## Computed maximum gap near the Fermi level, substitution energy and change in volume per atom for point defects in crystals that contain oxygen

The table lists the maximum gap near the Fermi level, substitution energy and change in volume per atom of 12 point defects in crystals that contain oxygen. All values were calculated with PBE in the unnamed code.

```
crystal	crystal structure	defect	max. gap near the Fermi level (eV)	substitution energy (eV)	change in volume (%)
Cu2O	Pn-3m	Pd-doped, cell of 48 atoms	0.21	0.5	0.486
SrAg4PbO4	C2	P-doped, cell of 30 atoms	0.81	2.5	4.769
WSiO4	I-4m2	Sb-doped, cell of 24 atoms	0.90	0.8	15.725
Mg2ZnCdO4	Cm	Ga-doped, cell of 32 atoms	0.99	-0.6	-0.977
TaNbO5	P2_1/m	N-doped, cell of 28 atoms	1.14	4.7	0.372
HfTiO4	Cm	Pd-doped, cell of 48 atoms	1.17	9.1	0.487
InGaZnO4	R3m	Al-doped, cell of 49 atoms	1.21	-3.2	0.044
Mg3Zn2O5	R-3m	In-doped, cell of 40 atoms	1.80	4.7	3.653
BaZrO3	I4/mcm	Sb-doped, cell of 30 atoms	1.85	7.1	0.623
V2ZnO6	C2	Mo-doped, cell of 36 atoms	2.37	1.8	1.593
Sr2ZrHfO6	I4/m	N-doped, cell of 30 atoms	2.95	5.6	0.641
Si3SnO8	Immm	Ga-doped, cell of 48 atoms	3.16	3.6	1.983
```

Sb-doped WSiO4 has the largest change in volume per atom in the table, at 15.725 %. Ga-doped Mg2ZnCdO4 has the smallest change in volume per atom, at -0.977 %. Sorting by substitution energy leaves the change in volume per atom scattered without a visible pattern.

We consider neutral defects only. Atoms removed or added are exchanged with the pure elements.